Table of density of states near the Fermi level and defect formation energy for point defects in crystals that contain nitrogen

r2SCAN calculations in VASP give the density of states near the Fermi level and defect formation energy of the 12 point defects in crystals that contain nitrogen listed here.

\begin{tabular}{lrrrr}
\hline
crystal & crystal structure & defect & DOS within 0.4 eV of the Fermi level (states/eV per atom) & defect formation energy (eV) \\
\hline
HfTiCN & R3m & Hf-on-Ti antisite, cell of 28 atoms & 0.27 & -0.2 \\
ZrHfTiN3 & P3m1 & Zr-on-Ti antisite, cell of 24 atoms & 0.33 & 0.1 \\
ZrN & NiAs type & H interstitial, cell of 37 atoms & 0.24 & 0.5 \\
TaWN2 & Pmm2 & Ta vacancy (site 2 of 2), cell of 23 atoms & 0.26 & 0.6 \\
TiMoN2 & P3m1 & N vacancy (site 2 of 4), cell of 31 atoms & 0.55 & 2.0 \\
Zr2Hf2C3N & R3m & C vacancy (next to 3 Hf and 3 Zr), cell of 31 atoms & 0.20 & 2.1 \\
Zr2Ti3N5 & C2/m & Zr vacancy, cell of 29 atoms & 0.31 & 2.5 \\
Zr2Ti2CN3 & R3m & N vacancy (next to 3 Ti and 3 Zr), cell of 31 atoms & 0.34 & 3.2 \\
Zr6CN5 & P-3m1 & Zr vacancy (site 2 of 3), cell of 35 atoms & 0.25 & 3.2 \\
Ta3Nb4VN8 & Cm & Nb vacancy (site 3 of 4), cell of 31 atoms & 0.22 & 3.7 \\
Zr3InN2 & P6\_3/mmc & N vacancy, cell of 35 atoms & 0.46 & 3.9 \\
HfWCN & P3m1 & N vacancy, cell of 35 atoms & 0.39 & 3.9 \\
\hline
\end{tabular}

Of all entries, the N vacancy in TiMoN2 has the highest density of states near the Fermi level (0.55 states/eV per atom) and the C vacancy in Zr2Hf2C3N the lowest (0.20 states/eV per atom). In this table, density of states near the Fermi level and defect formation energy show no clear relation.